The table lists effective electron mass and effective hole mass for 8 sheets that contain selenium, calculated with LDA (VWN) in FLEUR. Prior to these runs, each structure was relaxed with PBE+D3(BJ).

\begin{tabular}{lrrr}
\hline
crystal & form & electron mass (mₑ) & hole mass (mₑ) \\
\hline
In2TeSe & 2 layers & 0.13 & 1.52 \\
GaSe & 3 layers & 0.12 & 1.74 \\
Bi2TeSe2 & 2 layers & 0.08 & 0.28 \\
WSeS & 3 layers & 0.54 & 0.68 \\
BiSbTe2Se & single layer & 0.09 & 0.47 \\
ZrSe2 & single layer & 0.32 & 0.16 \\
SnSeS & 4 layers & 0.35 & 0.31 \\
InSe & single layer & 0.17 & 3.61 \\
\hline
\end{tabular}

Sorting by the effective electron mass gives no clear trend in the effective hole mass. The 3 crystals that contain tellurium have a mean effective electron mass of 0.10 mₑ, the others one of 0.30 mₑ.